We calculate the minimum direct gaps of 12 crystals of space group I4/mmm. We use WC and run the calculations in Quantum ESPRESSO. The table below shows the results. We take the structures as relaxed with r2SCAN. The mean atomic mass is not a calculated result. It follows from the formula alone.

| crystal | mean atomic mass (u) | minimum direct gap (eV) |
|---|---|---|
| Sc2AlN3 | 26.49 | 0.3 |
| Na3BrCl2 | 36.63 | 4.6 |
| Sc2InN3 | 41.13 | 0.5 |
| BaO2 | 56.44 | 2.1 |
| Ti3Bi4O12 | 61.66 | 2.2 |
| BaCu2S2 | 65.71 | 0.4 |
| CaTa2Bi2O9 | 68.85 | 2.6 |
| BaTa2Bi2O9 | 75.80 | 2.4 |
| Ta2PbBi2O9 | 80.79 | 2.6 |
| Ba2CdN2 | 83.02 | 0.4 |
| Bi2SeO2 | 105.79 | 1.3 |
| Pb5Te4Se | 162.54 | 0.5 |

In this table the mean atomic mass and the minimum direct gap show no clear relation. Group the crystals. Those that contain nitrogen (3 of them) average 0.4 eV in minimum direct gap. The remaining ones average 2.1 eV.